The table lists the minimum optical phonon frequency, Poisson's ratio and transverse speed of sound of 14 crystals of space group R3m that contain sulfur, which we calculate with PBEsol in VASP. The formula alone fixes the mean atomic mass, so the calculations do not affect it.

| crystal | mean atomic mass (u) | min. optical phonon at Γ (cm⁻¹) | Poisson's ratio | transverse speed of sound (km/s) |
|---|---|---|---|---|
| Mg2Cd2TeS3 | 62 | 22.9 | 0.3599 | 2.009 |
| Mg2Zn3SeS4 | 45 | 34.0 | 0.3362 | 2.627 |
| Zn2HgS3 | 71 | 34.2 | 0.3390 | 2.124 |
| MgZn2CdS4 | 49 | 41.2 | 0.3445 | 2.467 |
| Zn3HgSeS3 | 71 | 41.6 | 0.3336 | 2.175 |
| ScCdPS | 55 | 43.3 | 0.4122 | 1.791 |
| ZnAlSbS | 62 | 53.4 | 0.2907 | 2.562 |
| Mg2TeS | 52 | 57.8 | 0.3529 | 2.141 |
| ZnBe3Se2S2 | 39 | 59.5 | 0.2553 | 3.514 |
| ZnAlAsS | 50 | 69.3 | 0.2824 | 3.065 |
| CdSnSeS | 86 | 70.3 | 0.3311 | 2.029 |
| MgPbSeS | 86 | 74.3 | 0.2795 | 2.292 |
| BaTiS3 | 56 | 77.4 | 0.2892 | 2.851 |
| ZnBeTeS | 59 | 82.4 | 0.2856 | 2.608 |

Crystals with a higher transverse speed of sound mostly have a lower Poisson's ratio. Mg2Zn3SeS4 and MgPbSeS run against this tendency: Mg2Zn3SeS4 has the higher transverse speed of sound of the two (2.627 km/s against 2.292 km/s), yet its Poisson's ratio, 0.3362, is higher than that of MgPbSeS, 0.2795. The table places ScCdPS at the top in Poisson's ratio, with 0.4122, and ZnBe3Se2S2 at the bottom, with 0.2553.